A comparison of minimum direct gaps for crystals of space group I4/m

The 6 crystals of space group I4/m in the table below are compared by their minimum direct gaps, which were computed with FLEUR MaX-R8.1 at the WC level. All calculations were done on structures that had previously been relaxed with PBE. It should be said that the mean atomic mass does not come from the calculations but simply from the formula of each crystal.

\begin{tabular}{lrr}
\hline
crystal & minimum direct gap (eV) & mean atomic mass (u) \\
\hline
Sr2ZrTiO6 & 2.61 & 41.0 \\
Ca2ZrTiO6 & 2.84 & 31.5 \\
Sr2ZrSnO6 & 3.78 & 48.1 \\
Sr2HfSnO6 & 3.79 & 56.8 \\
ZrTiPb2O6 & 2.26 & 64.9 \\
Sr2TaGaO6 & 4.05 & 52.2 \\
\hline
\end{tabular}

The minimum direct gap does not follow the mean atomic mass in any obvious pattern across this set of crystals. The two ends of the range of minimum direct gap are Sr2TaGaO6, with the largest minimum direct gap of 4.05 eV, and ZrTiPb2O6, with the smallest minimum direct gap of 2.26 eV.